Density, mean nearest-neighbour distance, minimum optical phonon frequency and maximum zone-centre phonon frequency without LO shift computed for crystals of space group P4/mmm

For 7 crystals of space group P4/mmm, density, mean nearest-neighbour distance, minimum optical phonon frequency and maximum zone-centre phonon frequency without LO shift were calculated with r2SCAN using the unnamed code and are tabulated below.

| crystal | density (g/cm³) | mean nearest-neighbour distance (Å) | min. optical phonon at Γ (cm⁻¹) | max. phonon at Γ, no LO shift (cm⁻¹) |
|---|---|---|---|---|
| Ba2NbGaO6 | 6.7 | 2.143 | -91.67 | 689 |
| K2TaNbO6 | 5.8 | 2.161 | -193.09 | 827 |
| Ba2HfTiO6 | 7.2 | 2.177 | -290.63 | 707 |
| GdBi2ClO4 | 8.2 | 2.398 | 56.51 | 539 |
| AlInIr6 | 18.2 | 2.707 | 67.49 | 276 |
| AlInPt6 | 17.6 | 2.745 | 70.23 | 243 |
| AlInAu6 | 15.6 | 2.866 | 35.39 | 186 |

In most cases a crystal with a larger mean nearest-neighbour distance has a lower maximum zone-centre phonon frequency without LO shift. Compared with Ba2NbGaO6, K2TaNbO6 has the larger mean nearest-neighbour distance (2.161 Å against 2.143 Å), yet its maximum zone-centre phonon frequency without LO shift of 827 cm⁻¹ is higher than the 689 cm⁻¹ of Ba2NbGaO6. In the table, a negative value stands for an imaginary frequency. Such a frequency shows that the structure is unstable in the given form. Some of these crystals exist only on paper, and calculations of this kind do not show which can be made.